## Calculated band gaps of crystals that contain antimony

In this section we turn to 14 crystals that contain antimony, whose band gaps were calculated with HSE03 using VASP 6.6.1 and are set out in the table below. Before these calculations were made, the structures had been relaxed with a different method, PBEsol. The column of mean atomic masses is derived from the formulae and does not depend on the calculations.

```
crystal,band gap (eV),mean atomic mass (u)
InBSb2 (P-4m2),0.0,92
AlBSb2 (P3m1),0.0,70
GaInSbP (Pmm2),0.2,84
AlGaIn2SbAs3 (Amm2),0.7,84
AlIn2Sb3 (P3m1),0.8,104
YPtSb (half-Heusler),0.8,135
Al4Sb2AsP (Pm),0.9,57
Al2GaSb2As (Imm2),1.1,74
KBeSb (P6_3/mmc),1.3,57
KNa2Sb (Heusler),1.4,52
K2AgSbCl6 (Fm-3m),1.8,52
Li3SbSe3 (R-3),2.1,54
Li6Sb2Se3S3 (P1),2.4,44
CoSbO4 (Imma),3.4,41
```

Averaged over the 4 crystals that contain indium, the band gap comes to 0.4 eV, compared with 1.5 eV for the remainder. Comparing the mean atomic mass with the band gap, one finds that a higher mean atomic mass goes with a smaller band gap in most of the table. The tendency does not hold everywhere. Compared with AlBSb2, AlIn2Sb3 has the higher mean atomic mass (104 u against 70 u) but a band gap that is larger, 0.8 eV against 0.0 eV.